**Band gap, density and mean nearest-neighbour distance across crystals that contain yttrium**

This table holds band gap, density and mean nearest-neighbour distance for 10 crystals that contain yttrium, all calculated in the unnamed code at the PBEsol level.

| crystal | band gap (eV) | density (g/cm³) | mean nearest-neighbour distance (Å) |
|---|---|---|---|
| YAu2 (I4/mmm) | 0.0 | 13.23 | 2.976 |
| YInPt2Sb (P4/nmm) | 0.0 | 10.80 | 2.735 |
| ThYN2 (P4/mmm) | 0.0 | 9.21 | 2.492 |
| YZrCu2Ru2 (P3m1) | 0.0 | 8.74 | 2.682 |
| Y2AlGaCo8 (Cmmm) | 0.0 | 7.54 | 2.444 |
| YIn3O6 (Pc) | 1.8 | 6.92 | 2.154 |
| LaY2GaO6 (P3m1) | 2.1 | 6.13 | 2.209 |
| Y2Se3 (P-3m1) | 1.0 | 5.34 | 2.821 |
| YAl2GaO6 (R32) | 2.7 | 5.29 | 1.897 |
| Y2CuPSe2 (I-4m2) | 0.6 | 4.37 | 2.567 |

The density of Y2Se3 and YAl2GaO6 is almost equal, 5.34 g/cm³ and 5.29 g/cm³. Their band gap differs clearly: 1.0 eV against 2.7 eV. A higher density generally goes with a smaller band gap, though not in every case. The tendency does not hold for LaY2GaO6 and Y2CuPSe2. Despite a higher density (6.13 g/cm³ against 4.37 g/cm³), LaY2GaO6 has a larger band gap, 2.1 eV against 0.6 eV. The 3 crystals that contain oxygen have a mean band gap of 2.2 eV. The others average 0.2 eV.